We calculated the minimum direct gap and lattice parameter a of 8 crystals of space group P3m1. The method was HSE06, and the program was the unnamed code. The results are in the table. No calculation was needed for the mean atomic mass. The formula fixed it.

| crystal | minimum direct gap (eV) | mean atomic mass (u) | a (Å) |
|---|---|---|---|
| Mg2ZnCdO4 | 2.28 | 36.3 | 3.335 |
| GaAlP2 | 2.39 | 39.7 | 3.859 |
| AlBAs2 | 0.72 | 46.9 | 3.663 |
| GaAlAs2 | 1.62 | 61.6 | 4.008 |
| AlInAsP | 1.60 | 61.9 | 4.074 |
| Zn3HgS4 | 1.88 | 65.6 | 3.911 |
| AlInAs2 | 1.14 | 72.9 | 4.156 |
| GaAlSb2 | 0.89 | 85.1 | 4.339 |

We saw a tendency in the table. Where the lattice parameter a was larger, the mean atomic mass was mostly higher too. GaAlP2 went against this. Its lattice parameter a was larger than that of AlBAs2 (3.859 Å against 3.663 Å). Yet its mean atomic mass was lower: 39.7 u against 46.9 u. The series GaAlP2 3.859 Å, GaAlAs2 4.008 Å, GaAlSb2 4.339 Å replaced one element by the next in its group. Each step raised the lattice parameter a.